### Point defects in crystals that contain barium: density of states near the Fermi level, change in volume per atom and distance to the site's neighbours

This entry covers 11 point defects in crystals that contain barium. Their density of states near the Fermi level, change in volume per atom and distance to the site's neighbours come from PBEsol calculations run in the unnamed plane-wave code.

```
crystal,crystal structure,defect,DOS within 0.4 eV of the Fermi level (states/eV per atom),change in volume (%),mean distance to neighbours (Å)
Ba2IrO4,I4/mmm,"Se-doped, cell of 35 atoms",0.48,3.972,2.405
BaRuO3,R-3m,"Sb-doped, cell of 30 atoms",0.52,2.954,2.012
Ba2Ag2BiP,P-6m2,12.5% Cs,0.11,2.192,3.630
BaPdSiGe2,I4mm,"In-doped, cell of 25 atoms",0.35,1.678,2.719
BaHfZn2,P4/mmm,"Zr-doped, cell of 32 atoms",0.64,0.292,2.830
BaMoO3,cubic perovskite,"Cs-doped, cell of 40 atoms",0.36,0.131,2.890
BaSi2,CdI2 type,5.56% Na,0.36,-0.079,3.205
BaAl4,I4/mmm,5% Si,0.29,-0.581,2.620
BaRu2As2,I4/mmm,"P-doped, cell of 25 atoms",0.39,-0.687,2.292
BaPtSi3,I4mm,"Ca-doped, cell of 25 atoms",0.31,-1.820,3.290
BaMg2Zn2Si3,P-4m2,"Hf-doped, cell of 32 atoms",0.27,-3.736,3.270
```

The distance to the site's neighbours ranges from 2.012 Å for Sb-doped BaRuO3 up to 3.630 Å for Ba2Ag2BiP with 12.5% Cs. In general, where the distance to the site's neighbours is larger, the density of states near the Fermi level is lower, with some exceptions. BaSi2 with 5.56% Na does not fit this tendency. Its distance to the site's neighbours is larger than that of BaAl4 with 5% Si (3.205 Å against 2.620 Å), yet its density of states near the Fermi level is higher (0.36 states/eV per atom against 0.29 states/eV per atom). Splitting the table helps here: 3 crystals contain oxygen, with a mean distance to the site's neighbours of 2.436 Å, against 2.982 Å for the others.